The table below gives the effective electron mass and band gap of 8 crystals that contain aluminium, as calculated with rSCAN in VASP. The crystal structures had previously been relaxed with PBE, and these calculations were made on the relaxed structures.

```
crystal     structure  electron mass (mₑ)  band gap (eV)
MgAl4CdO8       F-43m                 0.4          4.096
ScAlO3           P3m1                 0.5          3.934
SrHfAl2O6       P-3m1                 1.4          3.153
Al2GaInO6       P-6m2                 0.3          2.376
AlInO3             Cm                 0.3          2.176
Al2Ga3InN6       P3m1                 0.2          1.249
Al2SbAs           R3m                 0.1          0.776
AlGaSbAs          R3m                 0.1          0.629
```

The band gap ranges from 0.629 eV for AlGaSbAs to 4.096 eV for MgAl4CdO8. A tendency is apparent: the band gap is mostly larger in those crystals where the effective electron mass is larger. The tendency does not hold for SrHfAl2O6 and MgAl4CdO8. With an effective electron mass of 1.4 mₑ, SrHfAl2O6 lies above MgAl4CdO8 at 0.4 mₑ, yet the band gap of SrHfAl2O6 is smaller, with 3.153 eV against 4.096 eV.